Computed net spin moment per atom outside the frozen 4f shells and band gap on the k-point mesh of crystals that contain dysprosium

We compute the net spin moment per atom outside the frozen 4f shells and band gap on the k-point mesh of 18 crystals that contain dysprosium with r2SCAN, using VASP, and collect the results in the table. Before these calculations, we relax the crystal structures with PBE+U. Gaps under 0.1 eV are given as zero. We derive the mean atomic mass from the formula, not from the calculations.

| crystal | structure | net moment per atom, without frozen 4f (μB) | mean atomic mass (u) | gap on the k-point mesh (eV) |
|---|---|---|---|---|
| Ba2DyCoO5 | P2_1 | 0.00 | 64 | 0.86 |
| SrDyMn2O5 | P4/nmm | 0.00 | 49 | 0.00 |
| DyVTlO4 | P4/nmm | 0.00 | 69 | 0.00 |
| DyYFe2O6 | Pmc2_1 | 0.00 | 46 | 1.76 |
| DyVO3 | Pnma | 0.00 | 52 | 0.73 |
| LaDyFe2O6 | Pmc2_1 | 0.00 | 51 | 1.78 |
| SrDyMn4O7 | C2 | 0.00 | 45 | 0.00 |
| SmDyV2O6 | Pmc2_1 | 0.00 | 51 | 0.71 |
| BaDyFe4O7 | P2_1 | 0.08 | 49 | 0.13 |
| DyV3B4O12 | R32 | 0.10 | 28 | 0.00 |
| RbDyCoO3 | C2/m | 0.22 | 59 | 0.00 |
| DyCrAgO4 | P4/nmm | 0.29 | 55 | 0.00 |
| Dy2CoPtO6 | P2_1/c | 0.30 | 68 | 1.36 |
| Dy2MnSbO7 | Imma | 0.36 | 56 | 0.00 |
| Sr3DyMn2O8 | Amm2 | 0.50 | 47 | 0.00 |
| Dy2Mn2O7 | Fd-3m | 0.55 | 50 | 1.52 |
| Dy2Mn3Sb3O14 | C2/m | 0.64 | 49 | 0.50 |
| DyYMn2O6 | P3 | 0.80 | 46 | 0.00 |

The net spin moment per atom outside the frozen 4f shells does not follow the band gap on the k-point mesh in any clear way here. For the 7 crystals that contain manganese, the mean net spin moment per atom outside the frozen 4f shells is 0.41 μB, while the remaining crystals average 0.09 μB.

Whether all of these crystals can be made lies beyond what such calculations show, and some are known only on paper.